Crystals that contain titanium: mean nearest-neighbour distance, elastic constant C44, elastic constant C12 and elastic constant C11

The numbers below are calculated, not measured: mean nearest-neighbour distance, elastic constant C44, elastic constant C12 and elastic constant C11 for 11 crystals that contain titanium, obtained with SevenNet-l3i5 in SevenNet.

| crystal | structure | mean nearest-neighbour distance (Å) | C44 (GPa) | C12 (GPa) | C11 (GPa) |
|---|---|---|---|---|---|
| HfTiSiGeO8 | I-4m2 | 1.7580 | 84 | 117.45 | 363.95 |
| LaTiAsO6 | P312 | 1.9428 | 50 | 117.24 | 247.18 |
| Ti3AlO6 | R3 | 1.9526 | 63 | 174.32 | 304.35 |
| ScHfTiCuO6 | R3 | 1.9905 | 41 | 148.24 | 259.50 |
| Ti3V3Si2C4 | P3m1 | 2.1553 | 100 | 137.62 | 311.69 |
| Sr2ZrTiO6 | P4/mmm | 2.1614 | 79 | 117.37 | 278.32 |
| HfTiN2 | P-6m2 | 2.1838 | 92 | 185.63 | 468.43 |
| Hf2TiCN2 | P3m1 | 2.2187 | 145 | 164.90 | 414.22 |
| Ti2Al8NiCu | P4/mmm | 2.5680 | 52 | 80.18 | 117.19 |
| TiAlWMo | F-43m | 2.7313 | 65 | 172.39 | 218.88 |
| TiZn3 | Cu3Au type | 2.7758 | 48 | 84.92 | 132.35 |

Of all the entries, Ti2Al8NiCu has the lowest elastic constant C11 (117.19 GPa), while HfTiN2 has the highest (468.43 GPa). As a rough rule, crystals with a higher elastic constant C11 here also tend to have a higher elastic constant C44, though not in every case. Compare ScHfTiCuO6 with Ti2Al8NiCu. Although ScHfTiCuO6 has the higher elastic constant C11, 259.50 GPa against 117.19 GPa, its elastic constant C44 of 41 GPa is lower than that of Ti2Al8NiCu, 52 GPa. Among the 4 crystals that contain hafnium, the mean elastic constant C11 is 376.52 GPa. The remaining crystals give 229.99 GPa.